### Comparing crystals that contain strontium by band gap and effective electron mass

In this example, FLEUR and LDA were used to calculate the band gap and effective electron mass for 10 crystals that contain strontium, and the results are collected in the table below. The structures used here were relaxed beforehand with a different method, PBEsol.

\begin{tabular}{lrr}
\hline
crystal & band gap (eV) & electron mass (mₑ) \\
\hline
Sr2TiPbO6 (P4/mmm) & 0.35 & 0.21 \\
Sr2AsBr (R-3m) & 1.17 & 0.21 \\
SrCl2 (fluorite) & 4.99 & 0.37 \\
SrSb2O6 (P-31m) & 2.85 & 0.39 \\
SrS (rock salt) & 2.21 & 0.40 \\
BaSrTiSnO6 (Pmmm) & 2.61 & 0.40 \\
Sr2ZrSnO6 (P4/m) & 3.25 & 0.45 \\
BaSrF4 (P4/mmm) & 6.25 & 0.53 \\
BaSrZrTiO6 (F-43m) & 2.36 & 0.58 \\
Sr2FeH6 (Fm-3m) & 1.08 & 1.05 \\
\hline
\end{tabular}

Among these crystals, BaSrF4 has the largest band gap (6.25 eV). The smallest value, 0.35 eV, is found for Sr2TiPbO6. A first guess might be that band gap and effective electron mass go together, but in this table they show no clear relation.

Remember that some of these crystals exist only on paper, and calculations of this kind do not show whether all of them can be made.